Using Quantum ESPRESSO with PBEsol, the mean nearest-neighbour distance and formation energy were computed for 17 crystals of space group F-43m. The table below summarises the results.

```
crystal     mean nearest-neighbour distance (Å)  formation energy (eV/atom)
KLaTiNbO6                                 2.128                       -2.98
NaLaTiNbO6                                2.112                       -2.96
RbLaTiNbO6                                2.138                       -2.93
SrHfTiPbO6                                2.136                       -2.92
CsCaHfNbO6                                2.185                       -2.88
KSrNbPO6                                  1.947                       -2.38
BeWO4                                     1.641                       -2.35
BaNaNbBiO6                                2.192                       -2.14
MgSc4CdSe8                                2.612                       -1.48
BaSiSO6                                   1.844                       -1.39
Si4GePbN8                                 1.903                       -0.61
MgTiGaIr                                  2.674                       -0.57
TaMnAlNi                                  2.562                       -0.32
TiNbRh4                                   2.661                       -0.26
Cu2PdSn                                   2.665                       -0.19
CdAg2Pb                                   3.000                        0.14
Mg4GaRe                                   2.805                        0.66
```

On the whole, where the formation energy was higher, the mean nearest-neighbour distance was larger too. One exception was BaSiSO6, whose formation energy of -1.39 eV/atom was higher than the -2.93 eV/atom of RbLaTiNbO6, while its mean nearest-neighbour distance, 1.844 Å, was smaller than that of RbLaTiNbO6, 2.138 Å. These calculations did not show whether all of the crystals could actually be made, and some of them existed only on paper.